# Table of change in volume per atom and distance to the site's neighbours, point defects in crystals that contain cobalt

This table holds change in volume per atom and distance to the site's neighbours for 13 point defects in crystals that contain cobalt, all calculated in LAMMPS 22 Jul 2025 at the EAM level.

```
crystal	crystal structure	defect	change in volume (%)	mean distance to neighbours (Å)
Co2Ni9Pt	P4/mmm	5.56% Cu	0.3	2.5040
Co3Cu	P-6m2	16.7% Ni	-0.1	2.5056
CoNiCu	P3m1	25% Fe	0.5	2.5155
Co2Cu3	R-3m	25% Ni	-0.2	2.5282
Fe2Co3Cu3	P-4m2	16.7% Ni	-0.1	2.5306
CoCu2	I4/mmm	25% Fe	0.2	2.5408
CoNiPt	P3m1	Cu-doped, cell of 27 atoms	-1.4	2.5766
TaCo6W	P-6m2	8.33% Ni	1.0	2.5869
Co2Pt	CdI2 type	11.1% Cu	-1.4	2.5881
Fe3CoNi8	Pmmm	12.5% Au	4.3	2.5925
Ta2Co	I4/mcm	12.5% Fe, −1% biaxial strain in the (001) plane	0.0	2.5942
Co3Ni2Pt3	R3m	8.33% Cu	-1.3	2.6378
Co2CuAg	P-6m2	25% Au	5.6	2.7092
```

In this set, change in volume per atom does not follow distance to the site's neighbours in any clear way. Distance to the site's neighbours is largest for Co2CuAg with 25% Au, at 2.7092 Å, and smallest for Co2Ni9Pt with 5.56% Cu, at 2.5040 Å.